## Calculated density, formation energy and volume per atom of crystals that contain germanium

We calculated the density, formation energy and volume per atom of 10 crystals that contain germanium with PBEsol, using GPAW 26.7.0, and collected the results in this table. No calculation is needed for the mean atomic mass, since the formula fixes it. Not all of these crystals are necessarily possible to make. Calculations of this kind can't tell, and some of them exist only on paper.

```
crystal,mean atomic mass (u),density (g/cm³),formation energy (eV/atom),volume per atom (Å³)
Mg2GeSnO6 (R3),33.6,5.373,-2.16,10.4
ZrSi3Ge2N8 (Pm),30.9,4.202,-0.80,12.2
Ti4Si3Ge (Pmmm),43.5,4.987,-0.59,14.5
Fe2GeSeS2 (Pc),54.6,6.377,-0.53,14.2
NiIrGe2 (Pmn2_1),99.0,11.412,-0.39,14.4
Si5Ge4Sn3 (P3m1),65.6,4.489,0.11,24.3
Si5Ge5PbC (Cm),60.2,4.839,0.18,20.7
NbSi3Ge2C2 (Amm2),43.3,4.591,0.29,15.7
GePb5 (P3m1),184.8,8.166,0.30,37.6
Ge2Sn3C3 (Cmm2),67.2,6.139,0.67,18.2
```

Ge2Sn3C3 comes out on top for formation energy with 0.67 eV/atom, while Mg2GeSnO6 sits at the bottom with −2.16 eV/atom. On the whole, a higher formation energy goes along with a larger volume per atom in this table. Compare NbSi3Ge2C2 with Si5Ge4Sn3. Although the formation energy of NbSi3Ge2C2 is higher (0.29 eV/atom against 0.11 eV/atom), its volume per atom is smaller, at 15.7 Å³ against 24.3 Å³.